Computed change in volume per atom and distance to the site's neighbours for point defects in crystals that contain scandium

We calculated the change in volume per atom and distance to the site's neighbours of 12 point defects in crystals that contain scandium with PET-OMat-S, using UPET, and collected the results in the table.

```
crystal	crystal structure	defect	change in volume (%)	mean distance to neighbours (Å)
Sc3InN4	Cmmm	25% C	2.74	2.32
BaScCuSe3	Cmcm	Bi-doped, cell of 36 atoms	1.57	2.66
Sc5Al3N8	P-6m2	4.17% C	0.55	2.11
Sc2AlInO6	R3	Sn-doped, cell of 40 atoms	0.29	2.12
Sc2InN3	P3m1	16.7% O	0.11	2.15
Sc3Al2N5	R-3m	6.67% O	0.00	2.23
ScTi3Fe8	R3m	Cr-doped, cell of 36 atoms	-0.04	2.41
ScBO3	R-3c	12.5% Sn	-0.05	2.11
ScGaO3	R3c	Zn-doped, cell of 40 atoms	-0.51	2.17
ScInSe3	P6_3/mmc	16.7% Cl	-0.96	2.53
ScN	rock salt	V-doped, cell of 32 atoms	-1.76	2.18
Sc2SnS4	P4/mmm	25% N	-7.46	2.62
```

Knowing the change in volume per atom of a crystal here tells you little about its distance to the site's neighbours. The 3 crystals that contain oxygen have a mean distance to the site's neighbours of 2.13 Å, the others one of 2.36 Å.